**Films that contain cadmium and their calculated band gap, electron affinity and ionisation energy**

For 6 films that contain cadmium, the following table gives the band gap, electron affinity and ionisation energy as calculated with PBE in CP2K 2026.2. The crystal structures come from an earlier relaxation with r2SCAN.

```
crystal           crystal structure    film  band gap (eV)  electron affinity (eV)  ionisation energy (eV)
MgCdHg3S5(100)                 Imm2   6.2 Å            1.0                    4.47                   5.426
CdPbSeS(11-20)                 P3m1   4.1 Å            0.8                    4.46                   5.245
MgCd2S3(010)                   Imm2  18.4 Å            1.9                    4.41                   6.322
MgCdS2(11-20)                  R-3m   3.8 Å            1.6                    4.15                   5.731
Cd2HgTeS2(11-20)               P3m1   4.3 Å            2.0                    3.55                   5.564
ZnCdTe2(010)                     Cm   4.4 Å            2.2                    3.17                   5.378
```

The electron affinity is largest for MgCdHg3S5(100), at 4.47 eV, and smallest for ZnCdTe2(010), at 3.17 eV. Crystals with a larger electron affinity tend to have a smaller band gap, though the relation is not strict. The tendency does not hold for MgCdHg3S5(100) and CdPbSeS(11-20). With 4.47 eV against 4.46 eV, MgCdHg3S5(100) has the larger electron affinity, yet its band gap is larger: 1.0 eV against 0.8 eV. A close match in electron affinity, 4.46 eV for CdPbSeS(11-20) and 4.41 eV for MgCd2S3(010), comes here with a clear gap in band gap, 0.8 eV against 1.9 eV.